Below are 8 point defects in crystals that contain vanadium with their density of states near the Fermi level and maximum atomic spin moment, calculated with PBE using SIESTA 5.4.2. The structures come from an earlier relaxation with PBEsol.

| crystal | crystal structure | defect | DOS within 0.4 eV of the Fermi level (states/eV per atom) | max. spin moment of an atom (μB) |
|---|---|---|---|---|
| V2Al3As3 | R32 | 16.7% Mg | 0.6 | 1.4 |
| VBO3 | R-3c | Hf-doped, cell of 40 atoms | 0.4 | 2.0 |
| HfVO4 | Cmmm | In-doped, cell of 24 atoms | 0.3 | 0.9 |
| VO2 | P4_2/mnm | H interstitial, cell of 25 atoms | 0.4 | 1.2 |
| TiVO4 | Cmmm | Nb-doped, cell of 24 atoms | 0.3 | 1.2 |
| VGe3 | Pm-3n | V vacancy, cell of 31 atoms | 0.6 | 1.8 |
| VTl2CS | P-6m2 | N-doped, cell of 35 atoms | 0.5 | 1.2 |
| ScV4N5 | P4/mmm | N vacancy (4-fold site), cell of 29 atoms | 0.6 | 0.1 |

The maximum atomic spin moment and the density of states near the Fermi level show no clear relation in this table.